UPET calculations at the PET-OMat-S level gave the elastic constant C44 and density of 11 crystals that contain molybdenum shown in the table.

```
crystal    structure  C44 (GPa)  density (g/cm³)
CrMoS6         Fm-3m        7.5              2.9
TaNbMo6       P4/mmm       25.1             10.5
TiNbAlMo       F-43m       57.1              6.6
NiMo            R-3m       68.5              9.5
InFeCuMo        P4mm       77.3              9.1
CoNiMo          P3m1       78.4              9.4
CoRu3Mo3         R3m       86.3             10.8
VCo2MoSb4      P-6m2       95.9              8.4
NiMo3          Fm-3m      112.0              9.8
TaMo5N6        P-6m2      119.2             10.0
TiCo4Mo        F-43m      121.8              8.7
```

With 121.8 GPa, TiCo4Mo has the highest elastic constant C44 in the table, while CrMoS6 has the lowest, 7.5 GPa. The values show no clear connection between elastic constant C44 and density.